# Computed maximum zone-centre phonon frequency without LO shift, formation energy, density and mean nearest-neighbour distance of crystals of space group P3m1

This table collects calculated maximum zone-centre phonon frequency without LO shift, formation energy, density and mean nearest-neighbour distance for 14 crystals of space group P3m1. The calculations used MACE-MPA-0 and were carried out in MACE.

```
crystal      max. phonon at Γ, no LO shift (cm⁻¹)  formation energy (eV/atom)  density (g/cm³)  mean nearest-neighbour distance (Å)
In3CuAg2Au9                                172.38                      −0.029           12.621                                2.749
Sn3TeSeS                                   192.56                      −0.374            5.795                                3.014
InNi3CuAg                                  213.70                       0.081            9.297                                2.563
Cd2Pb2SeS3                                 272.33                      −0.498            5.377                                2.695
Al7Co4Cu3                                  334.26                      −0.105            5.608                                2.462
Ni7Si2Ge2                                  358.87                      −0.337            7.616                                2.336
CoPtSi                                     375.24                      −0.442           11.588                                2.337
Al6As5P                                    394.44                      −0.505            3.409                                2.456
Si3Ge                                      399.41                       0.010            3.073                                2.388
Y3Sc2AlN6                                  614.94                      −1.612            5.120                                2.301
LaYAl2O6                                   674.91                      −2.910            5.219                                2.106
Al5Ga5P2C6                                 708.37                       0.143            4.155                                2.054
Hf2Si3C5                                   790.96                      −0.128            6.562                                1.966
HfSi5C6                                    839.97                      −0.134            4.703                                1.926
```

The mean nearest-neighbour distance ranges from 1.926 Å for HfSi5C6 to 3.014 Å for Sn3TeSeS. As a rule, the maximum zone-centre phonon frequency without LO shift falls as the mean nearest-neighbour distance rises, although individual crystals deviate. Al6As5P is an exception to this: its mean nearest-neighbour distance is larger than that of Ni7Si2Ge2 (2.456 Å against 2.336 Å), yet its maximum zone-centre phonon frequency without LO shift is higher (394.44 cm⁻¹ against 358.87 cm⁻¹).